We calculated band gaps for 7 crystals that contain lutetium. The method was PBEsol, and the program was GPAW. Before these calculations, the structures had been relaxed with LDA. The mean atomic mass is not a result of the calculations. It follows from the formula.

<table>
<tr><th>crystal</th><th>band gap (eV)</th><th>mean atomic mass (u)</th></tr>
<tr><td>LuScO3 (P3m1)</td><td>3.6</td><td>54</td></tr>
<tr><td>CsLuCuO3 (Imm2)</td><td>0.0</td><td>70</td></tr>
<tr><td>LaLu3B (Pm-3m)</td><td>0.0</td><td>135</td></tr>
<tr><td>Lu2ScGaS6 (P-6m2)</td><td>0.7</td><td>66</td></tr>
<tr><td>LuAlO3 (R32)</td><td>4.2</td><td>50</td></tr>
<tr><td>LuNbO4 (P-4m2)</td><td>1.2</td><td>55</td></tr>
<tr><td>Lu2ScGaO6 (P-6m2)</td><td>2.9</td><td>56</td></tr>
</table>

Sorting by the mean atomic mass roughly sorts the crystals by the band gap in reverse. One exception involves Lu2ScGaO6 and LuNbO4. Of the two, Lu2ScGaO6 has the higher mean atomic mass, 56 u to 55 u. Its band gap, at 2.9 eV, is larger than the 1.2 eV of LuNbO4. LuNbO4 and Lu2ScGaO6 have nearly the same mean atomic mass, 55 u and 56 u. Their band gap differs clearly: 1.2 eV against 2.9 eV.